The following table summarizes the distance to the site's neighbours and change in volume per atom calculated for 15 gallium-doped crystals that contain selenium, where every calculation used r2SCAN in the unnamed plane-wave code.

```
crystal,crystal structure,defect,mean distance to neighbours (Å),change in volume (%)
BaSc2Se4O12,P-1,"Ga-doped, cell of 38 atoms",1.7631,0.8
Bi2SeO2,I4/mmm,"Ga-doped, cell of 25 atoms",1.8953,-0.7
Cu2GeSe2S,Imm2,"Ga-doped, cell of 30 atoms",2.3883,-0.5
ZnAg2GeSe4,I-4,"Ga-doped, cell of 40 atoms",2.4129,-0.3
InAg2BSe4,I-4,"Ga-doped, cell of 32 atoms",2.4450,-1.6
Cu2ZnSnSe4,I-4,"Ga-doped, cell of 32 atoms",2.4573,2.4
CdSe,zinc blende,"Ga-doped, cell of 32 atoms",2.4798,-0.2
InCuSe2,I-42d,"Ga-doped, cell of 32 atoms",2.5128,2.8
MnZn4Se5,R3m,"Ga-doped, cell of 30 atoms",2.5538,1.1
Cd6TeSe5,P3m1,"Ga-doped, cell of 36 atoms",2.5550,-0.2
Zn3Cd3TeSe5,P3m1,"Ga-doped, cell of 48 atoms",2.5820,0.8
CdCuAgSiSe4,I-4,"Ga-doped, cell of 32 atoms",2.6261,-0.3
ZnNiSe2,R-3m,"Ga-doped, −1.6% biaxial strain in the (0001) plane, cell of 28 atoms",2.6583,0.3
Pb3TeSeS,P3m1,"Ga-doped, cell of 24 atoms",2.9059,-1.3
Pb3Se2S,Immm,"Ga-doped, cell of 30 atoms",3.0054,-2.0
```

Comparing the change in volume per atom with the distance to the site's neighbours, we find no clear trend in this table. Among the crystals in the table, Ga-doped Pb3Se2S has the largest distance to the site's neighbours (3.0054 Å), whereas Ga-doped BaSc2Se4O12 has the smallest (1.7631 Å).